**Worked example: distance to the site's neighbours, change in volume per atom and gap between filled and empty levels of point defects in crystals that contain sulfur**

The table below lists the distance to the site's neighbours, change in volume per atom and gap between filled and empty levels of 15 point defects in crystals that contain sulfur, all calculated with r2SCAN in the unnamed code.

| crystal | crystal structure | defect | mean distance to neighbours (Å) | change in volume (%) | gap between filled and empty levels (eV) |
|---|---|---|---|---|---|
| ZnCd5Se2S4 | Cm | Cl-doped, cell of 24 atoms | 2.755 | 2.53 | 0.00 |
| ZnAg2SnS4 | Pmn2_1 | Br-doped, cell of 32 atoms | 2.810 | 2.43 | 0.00 |
| CdCu2GeS4 | Pmn2_1 | Br-doped, cell of 32 atoms | 2.661 | 2.43 | 0.21 |
| Ga2SeS2 | I4_1md | Sn-doped, cell of 30 atoms | 2.624 | 2.07 | 0.52 |
| Mg6Se5S | C2/m | Sb-doped, cell of 48 atoms | 2.858 | 2.05 | 0.23 |
| Zn4SeS3 | R3m | Hg-doped, cell of 32 atoms | 2.520 | 1.81 | 1.92 |
| AgGaS2 | I-42d | In-doped, cell of 32 atoms | 2.464 | 1.71 | 1.46 |
| MgZn3Hg2S6 | Cm | Ga-doped, cell of 24 atoms | 2.316 | 1.68 | 0.00 |
| Ga2S3 | Cc | Cd-doped, cell of 30 atoms | 2.509 | 1.54 | 0.00 |
| RbLaS2 | R-3m | As-doped, cell of 28 atoms | 3.057 | 1.17 | 0.45 |
| ZnHgS2 | P6_3mc | In-doped, cell of 32 atoms | 2.498 | 1.03 | 0.00 |
| BaAl2Se2S2 | Cccm | 6.25% As | 2.456 | 0.08 | 0.81 |
| Ga3InS6 | R3 | Ge-doped, cell of 40 atoms | 2.535 | -0.50 | 0.00 |
| Cd5HgSe5S | R3 | Mg-doped, cell of 24 atoms | 2.561 | -0.80 | 0.97 |
| Sn3Pb3Se5S | P3m1 | In-doped, cell of 48 atoms | 3.065 | -0.87 | 0.00 |

Knowing the gap between filled and empty levels of a crystal here tells us little about its distance to the site's neighbours.